For 12 films with (010) faces, the work function and density of states near the Fermi level were calculated with vdW-DF-cx, using SIESTA, and the results are collected in the following table. The geometries were not optimised in this step, having previously been relaxed with PBEsol.

```
crystal         crystal structure                     film  work function (eV)  DOS within 0.2 eV of the Fermi level (states/eV per atom)
CoNiRu(010)                  Pmm2                    5.3 Å                4.67                                                       1.63
NbMn(010)                       –  11 Å, Mn at the surface                4.22                                                       1.11
TaW2Mo3(010)                 Cmm2                    4.5 Å                4.32                                                       1.07
Fe5CoNi2(010)                Cmm2                    5.8 Å                4.75                                                       1.01
TiTaSi2(010)                P-6m2                    5.8 Å                3.12                                                       0.76
HfTiSi2(010)               Pmc2_1                   10.2 Å                3.73                                                       0.68
PdPtSi2(010)               P2_1/m                    3.6 Å                5.01                                                       0.62
Al4RuMo(010)                 Cmmm                   12.7 Å                3.68                                                       0.61
NbVS4(010)                   Cmmm                   16.6 Å                5.35                                                       0.61
TiPdSi2(010)               P2_1/m                    7.0 Å                4.39                                                       0.57
Si2Ge2SnC(010)               Imm2                    7.7 Å                4.91                                                       0.40
Pd5PtGe3(010)                Amm2                   17.3 Å                4.63                                                       0.26
```

Comparing the density of states near the Fermi level with the work function across the table reveals no consistent pattern. Of the crystals in the table, 3 contain palladium. Their mean density of states near the Fermi level is 0.48 states/eV per atom, while that of the remaining crystals is 0.88 states/eV per atom. The density of states near the Fermi level is highest for CoNiRu(010), at 1.63 states/eV per atom, and lowest for Pd5PtGe3(010), at 0.26 states/eV per atom.